Density, formation energy and volume per atom of crystals of space group P6_3/mmc, a worked exercise

Consider the following 11 crystals of space group P6_3/mmc. Their density, formation energy and volume per atom were calculated using UPET 0.3.1 at the PET-OMat-S level, and the results are given in the table. The mean atomic mass listed here is fixed by the formula and is not part of the computed data.

| crystal | mean atomic mass (u) | density (g/cm³) | formation energy (eV/atom) | volume per atom (Å³) |
|---|---|---|---|---|
| ZrPbTe3 | 136.24 | 6.8 | -0.3908 | 33.22 |
| Hf2S | 129.68 | 11.1 | -1.0376 | 19.48 |
| TaCr2 | 94.98 | 11.4 | -0.1158 | 13.88 |
| BaZrSe3 | 93.09 | 5.3 | -1.5973 | 29.03 |
| LaCrGe3 | 81.76 | 7.0 | -0.4467 | 19.27 |
| Ni3Sn | 73.70 | 9.5 | -0.1775 | 12.90 |
| Al3Pt | 69.01 | 7.0 | -0.5250 | 16.41 |
| Al3Ir | 68.29 | 7.3 | -0.6801 | 15.63 |
| FeNiGe | 62.39 | 8.5 | -0.1461 | 12.14 |
| Ti2InN | 56.14 | 6.4 | -1.1096 | 14.60 |
| ScMn2 | 51.61 | 6.1 | -0.1777 | 14.04 |

The formation energy and the volume per atom broadly move in opposite directions: the crystals with a higher formation energy are, for the most part, those with a smaller volume per atom. This does not hold for every pair. Although the formation energy of ZrPbTe3 (-0.3908 eV/atom) is higher than that of Ti2InN (-1.1096 eV/atom), the volume per atom of ZrPbTe3 is larger: 33.22 Å³ against 14.60 Å³.